This table covers 6 point defects in crystals that contain phosphorus. Their change in volume per atom, distance to the site's neighbours and maximum gap near the Fermi level were obtained from calculations with r2SCAN in GPAW 26.7.0.

```
crystal  crystal structure                      defect  change in volume (%)  mean distance to neighbours (Å)  max. gap near the Fermi level (eV)
InP            zinc blende                    12.5% Sn                  1.84                           2.5943                                0.53
In4AsP3              P-43m  Sn-doped, cell of 32 atoms                  1.43                           2.7211                                0.49
Al2AsP                  Cm  Sn-doped, cell of 36 atoms                  0.95                           2.5698                                1.78
In3AsP2               Imm2                      20% Si                 -0.20                           2.5620                                0.67
In4As3P                 Cm                    16.7% Si                 -0.38                           2.5766                                0.28
Al2BP3                P3m1  Si-doped, cell of 24 atoms                 -1.58                           2.2410                                1.21
```

Crystals with a larger distance to the site's neighbours generally have a smaller maximum gap near the Fermi level. One departure from the trend concerns InP with 12.5% Sn and In4As3P with 16.7% Si. The distance to the site's neighbours is 2.5943 Å for InP with 12.5% Sn and 2.5766 Å for In4As3P with 16.7% Si, while the maximum gap near the Fermi level is 0.53 eV and 0.28 eV respectively, so the maximum gap near the Fermi level of InP with 12.5% Sn is larger.

Of all entries, the largest maximum gap near the Fermi level belongs to Sn-doped Al2AsP (1.78 eV) and the smallest maximum gap near the Fermi level to In4As3P with 16.7% Si (0.28 eV). Although their distance to the site's neighbours is almost equal (2.5698 Å for Sn-doped Al2AsP, 2.5620 Å for In3AsP2 with 20% Si), the two crystals differ markedly in maximum gap near the Fermi level, with 1.78 eV and 0.67 eV.